Computed band gaps for a set of crystals that contain gallium

The band gaps shown for these 8 crystals that contain gallium are calculated values, obtained with RPBE in SIESTA. The structures themselves come from an earlier relaxation with PBEsol. The mean atomic mass is not a calculated result. It follows directly from the chemical formula.

```
crystal            mean atomic mass (u)  band gap (eV)
AlGa2In2Sb5 (R3m)                100.49          0.000
AlGaPt (R-3m)                     97.26          0.000
LiGaTe2 (R3m)                     82.97          0.000
AlGa2In2As5 (R3m)                 77.07          0.162
AlGa2In2P5 (R3m)                  55.09          1.135
AlGa2In2N5 (R3m)                  46.61          0.706
Y3ScGa2N6 (Cm)                    44.60          1.924
AlGa3O6 (Cm)                      33.21          2.786
```

Where the band gap is larger, the mean atomic mass is usually lower. The rule does not hold for every pair. AlGa2In2P5 has a larger band gap than AlGa2In2N5 (1.135 eV against 0.706 eV), yet a higher mean atomic mass (55.09 u against 46.61 u).

As a rule, RPBE underestimates band gaps compared with measurement.